# Calculated formation energy and mean nearest-neighbour distance for crystals that contain rubidium

Below are formation energy and mean nearest-neighbour distance of 10 crystals that contain rubidium. All values were calculated with PET-OMat-S using UPET 0.3.1.

| crystal | structure | formation energy (eV/atom) | mean nearest-neighbour distance (Å) |
|---|---|---|---|
| RbCrCuN2 | P-4m2 | 0.002 | 2.18 |
| CsRb2Ga9 | I-4m2 | -0.156 | 2.87 |
| CsRbB2C14 | Imm2 | -0.170 | 1.63 |
| RbCu4S3 | P4/mmm | -0.414 | 2.47 |
| CsRbTi4P2C2 | I4mm | -0.430 | 2.40 |
| RbInTe2 | I4/mcm | -0.721 | 3.09 |
| Rb2S | antifluorite | -1.011 | 3.39 |
| Rb2SnBr6 | Fm-3m | -1.358 | 2.93 |
| Rb4AgCl5 | Immm | -1.750 | 3.13 |
| Rb2Ca2BrCl5 | Cmmm | -2.355 | 2.92 |

The formation energy ranges from -2.355 eV/atom for Rb2Ca2BrCl5 to 0.002 eV/atom for RbCrCuN2. A larger mean nearest-neighbour distance tends to go with a lower formation energy in this set. Compare Rb2S with Rb2Ca2BrCl5: mean nearest-neighbour distance 3.39 Å and 2.92 Å, formation energy -1.011 eV/atom and -2.355 eV/atom. Here the larger mean nearest-neighbour distance comes with the higher formation energy. Likewise, CsRb2Ga9 has a larger mean nearest-neighbour distance than CsRbTi4P2C2, with 2.87 Å against 2.40 Å, but a higher formation energy, with -0.156 eV/atom against -0.430 eV/atom. Mean formation energy: -0.252 eV/atom for the 3 entries that contain caesium, -1.087 eV/atom for the rest. Similar mean nearest-neighbour distance does not mean similar formation energy: CsRb2Ga9 and Rb2Ca2BrCl5 have 2.87 Å and 2.92 Å, yet -0.156 eV/atom and -2.355 eV/atom.

These results say nothing about whether each crystal can be made. Some exist only on paper so far.